Below are product of resistivity and mean free path and shear modulus for 10 crystals of the Cu3Au type. Every value comes from PBEsol calculations done in VASP.

```
crystal  resistivity × mean free path (×10⁻¹⁶ Ω m²)  shear modulus (GPa)
Ru3Mo                                         5.226                179.6
Pt3Ru                                         4.345                121.6
NiIr3                                         4.830                170.1
PtIr3                                         3.650                190.5
AuSn3                                         9.504                  8.0
Zr3Al                                        14.632                 57.8
HfIr3                                         7.747                171.0
LiAg3                                         9.157                 30.2
VPd3                                          8.808                 97.7
PdIr3                                         3.673                159.5
```

Looking down the product of resistivity and mean free path column, the values run from 3.650 ×10⁻¹⁶ Ω m² for PtIr3 to 14.632 ×10⁻¹⁶ Ω m² for Zr3Al. There is a general tendency for a higher shear modulus to come with a smaller product of resistivity and mean free path. Compared with PdIr3, Ru3Mo has a higher shear modulus, 179.6 GPa against 159.5 GPa, and nevertheless a larger product of resistivity and mean free path, 5.226 ×10⁻¹⁶ Ω m² against 3.673 ×10⁻¹⁶ Ω m². A further pair goes against the trend as well. Compared with Pt3Ru, HfIr3 has the higher shear modulus, 171.0 GPa against 121.6 GPa, but its product of resistivity and mean free path, at 7.747 ×10⁻¹⁶ Ω m², is larger than the 4.345 ×10⁻¹⁶ Ω m² of Pt3Ru. Each step down the group reduces the product of resistivity and mean free path, as the series NiIr3 4.830 ×10⁻¹⁶ Ω m², PdIr3 3.673 ×10⁻¹⁶ Ω m², PtIr3 3.650 ×10⁻¹⁶ Ω m² shows.